Here we give the defect formation energy and outward shift of the neighbours for 11 point defects in crystals that contain sulfur. These are calculated values, obtained with MACE-MPA-0 in MACE.

```
crystal     crystal structure                                             defect  defect formation energy (eV)  mean outward shift of neighbours (Å)
Hf2SeS3                     –   S vacancy (site 1 of 3), sheet, cell of 35 atoms                          2.83                                   0.4
CdCu2SnS4               I-42m                 Cd-on-S antisite, cell of 32 atoms                          1.67                                   0.3
In2CS                    P3m1   S-on-In antisite (4-fold site), cell of 36 atoms                         -0.18                                   0.4
HfTiS4                     Pc          S vacancy (site 1 of 4), cell of 23 atoms                          1.51                                   0.2
PtSnS4                   Imma                Sn-on-Pt antisite, cell of 24 atoms                         -0.19                                   0.2
Cu2SeS                   P3m1         Se vacancy (site 3 of 3), cell of 35 atoms                          2.08                                   1.0
PtSn2Se3S3                  –  Se vacancy (site 1 of 3), sheet, cell of 26 atoms                          1.33                                   0.2
Zn4Te2SeS               P-42m                       Se vacancy, cell of 31 atoms                          3.09                                   0.1
MgZn3TeS3                P3m1                       Te vacancy, cell of 31 atoms                          2.45                                  -0.3
Cd3Hg2S5                  R3m   S-on-Hg antisite (site 1 of 2), cell of 30 atoms                          1.94                                   0.0
Zn3Cd3SeS5                 Cm  Zn-on-Cd antisite (next to 4 S), cell of 24 atoms                         -0.34                                  -0.1
```

The defect formation energy and the outward shift of the neighbours appear to vary independently here. The Se vacancy in Zn4Te2SeS has the highest defect formation energy in the set, at 3.09 eV, while the lowest defect formation energy belongs to the Zn-on-Cd antisite in Zn3Cd3SeS5, at -0.34 eV. All defects considered here are neutral. Their energies refer to exchanging atoms with the pure elements.